**Computed densities of states near the Fermi level for crystals of space group P-6m2**

We calculated the densities of states near the Fermi level of 17 crystals of space group P-6m2 with LDA, running the calculations in SIESTA. The table gathers the results. Before these calculations, the crystal structures had been relaxed with a different method, rev-vdW-DF2. One column needs no calculation at all: the mean atomic mass comes straight from the formula.

| crystal | mean atomic mass (u) | DOS within 0.2 eV of the Fermi level (states/eV per atom) |
|---|---|---|
| CrWP2Cl2 | 61.45 | 0.81 |
| NbFeSe4 | 77.44 | 0.71 |
| MoSnSe4 | 88.42 | 0.32 |
| NbMoSe4 | 84.12 | 0.48 |
| NbReSe4 | 99.17 | 0.80 |
| HgSiPN | 68.41 | 0.88 |
| NbPI | 83.59 | 0.93 |
| NbWSe4 | 98.77 | 0.47 |
| TiReS4 | 60.39 | 0.70 |
| ZnPbBiCl | 129.25 | 0.26 |
| MoBiI | 143.94 | 1.17 |
| TiMoTe4 | 109.04 | 0.35 |
| TaWSe4 | 113.45 | 0.43 |
| TaMoTe4 | 131.22 | 0.54 |
| ReMoSe4 | 99.67 | 0.62 |
| TaMoS4 | 67.52 | 0.39 |
| NbReTe4 | 131.59 | 0.81 |

Start by finding the ends of the range. MoBiI has the highest density of states near the Fermi level in the table, 1.17 states/eV per atom, and ZnPbBiCl has the lowest density of states near the Fermi level, 0.26 states/eV per atom. The mean atomic mass and the density of states near the Fermi level do not follow each other in any clear way across these crystals.

A mean density of states near the Fermi level of 0.87 states/eV per atom for the 3 crystals that contain phosphorus stands against 0.57 states/eV per atom for all the others. Compare ZnPbBiCl and NbReTe4. Their mean atomic mass is almost identical (129.25 u and 131.59 u), while their density of states near the Fermi level differs clearly (0.26 states/eV per atom and 0.81 states/eV per atom).

Keep in mind that such calculations cannot show whether every one of these crystals can be made, and some are known only on paper.